The table lists the defect formation energy and maximum atomic spin moment of 11 point defects in crystals that contain iron. All values were calculated with LDA in VASP 6.6.1.

```
crystal    crystal structure                                                                 defect  defect formation energy (eV)  max. spin moment of an atom (μB)
Na2FeCoF6               C2/m                             F vacancy (next to 2 Co), cell of 29 atoms                          4.42                              3.73
FeNi3             Cu3Au type                                           Fe vacancy, cell of 31 atoms                          1.66                              2.70
Fe4Co3Pd               Im-3m                                    Co-on-Pd antisite, cell of 32 atoms                         −0.97                              2.63
Fe2Co3Ni3              P-4m2                                       H interstitial, cell of 33 atoms                         −0.21                              2.52
InFeO3              P6_3/mmc                                    Fe-on-In antisite, cell of 30 atoms                          1.05                              2.28
Fe3Si                  Fm-3m                                    Fe-on-Si antisite, cell of 32 atoms                          0.15                              2.25
MnFeCoSi               F-43m                                    Co-on-Si antisite, cell of 32 atoms                          1.95                              2.20
Fe2Ni                 I4/mmm  Ni vacancy, −0.5% biaxial strain in the (001) plane, cell of 26 atoms                          2.26                              2.13
FeCoNi                  Imm2                                       B interstitial, cell of 28 atoms                          0.03                              1.92
KFe2As2               I4/mmm                                           As vacancy, cell of 24 atoms                          3.14                              1.66
MnFe               CsCl type                                           Fe vacancy, cell of 31 atoms                          2.00                              1.51
```

In this table the defect formation energy and the maximum atomic spin moment show no clear relation. The F vacancy in Na2FeCoF6 has the largest maximum atomic spin moment, with 3.73 μB. The Fe vacancy in MnFe has the smallest, with 1.51 μB. The defect energies assume neutral defects. They also assume that atoms go to or come from the pure elements.